A table of lattice parameter a and density of states near the Fermi level for crystals of space group Fm-3m that contain osmium

I calculated the lattice parameter a and density of states near the Fermi level of 6 crystals of space group Fm-3m that contain osmium with PBEsol. The program used was GPAW. The results are collected in the table.

| crystal | a (Å) | DOS within 0.2 eV of the Fermi level (states/eV per atom) |
|---|---|---|
| NaSr2OsS6 | 9.59 | 0.882 |
| Ba2CdOsC6 | 8.61 | 0.576 |
| Ba2CaOsO6 | 8.32 | 0.513 |
| GaOs3 | 6.09 | 1.016 |
| AlOs3 | 6.07 | 1.052 |
| Os3Si | 6.03 | 1.346 |

The table spans values of the lattice parameter a from 6.03 Å to 9.59 Å. The top value is found for NaSr2OsS6. The bottom value is found for Os3Si. The columns for density of states near the Fermi level and lattice parameter a show a trend. The lattice parameter a mostly decreases as the density of states near the Fermi level increases. The trend does not hold for NaSr2OsS6 and Ba2CaOsO6. NaSr2OsS6 has a density of states near the Fermi level of 0.882 states/eV per atom, while Ba2CaOsO6 has 0.513 states/eV per atom. However, NaSr2OsS6 has a lattice parameter a of 9.59 Å, which is larger than the 8.32 Å of Ba2CaOsO6.